## Shear modulus, density and transverse speed of sound for a set of crystals that contain oxygen

Calculations with MACE-MPA-0 in MACE provided the shear modulus, density and transverse speed of sound of the 12 crystals that contain oxygen in the table. Mean atomic masses were computed from the formula of each crystal and are not results of the calculations.

| crystal | shear modulus (GPa) | density (g/cm³) | mean atomic mass (u) | transverse speed of sound (km/s) |
|---|---|---|---|---|
| BaSrTaSnO6 (P4/mmm) | 68 | 7.085 | 62.06 | 3.1 |
| BeSeO4 (I-4) | 29 | 3.087 | 25.33 | 3.1 |
| LiScPb2O6 (P-31m) | 60 | 7.136 | 56.23 | 2.9 |
| CsLi6BiO6 (R-3m) | 55 | 4.824 | 34.25 | 3.4 |
| HfWO4 (Pc) | 65 | 10.053 | 71.05 | 2.5 |
| Mg3Zn2O5 (C2/m) | 88 | 4.776 | 28.37 | 4.3 |
| YAlGaInO6 (R3) | 76 | 5.921 | 39.64 | 3.6 |
| TiNb3O8 (Pmmm) | 73 | 5.282 | 37.88 | 3.7 |
| AlGaAg2O4 (P-6m2) | 62 | 6.502 | 47.06 | 3.1 |
| YNbSiGeO8 (I-4m2) | 74 | 4.753 | 34.21 | 3.9 |
| Zr2TiSiO8 (C2/m) | 105 | 4.761 | 32.20 | 4.7 |
| AlInCu2O4 (C2/m) | 52 | 5.615 | 41.61 | 3.0 |

The shear modulus tends to increase with the transverse speed of sound: crystals whose transverse speed of sound is higher mostly have a higher shear modulus. Compared with HfWO4, BeSeO4 has a higher transverse speed of sound (3.1 km/s against 2.5 km/s) and nevertheless a lower shear modulus (29 GPa against 65 GPa). Among the listed crystals, the shear modulus is highest for Zr2TiSiO8 (105 GPa) and lowest for BeSeO4 (29 GPa). Synthesizability is not addressed by calculations of this type, and some of these crystals are hypothetical.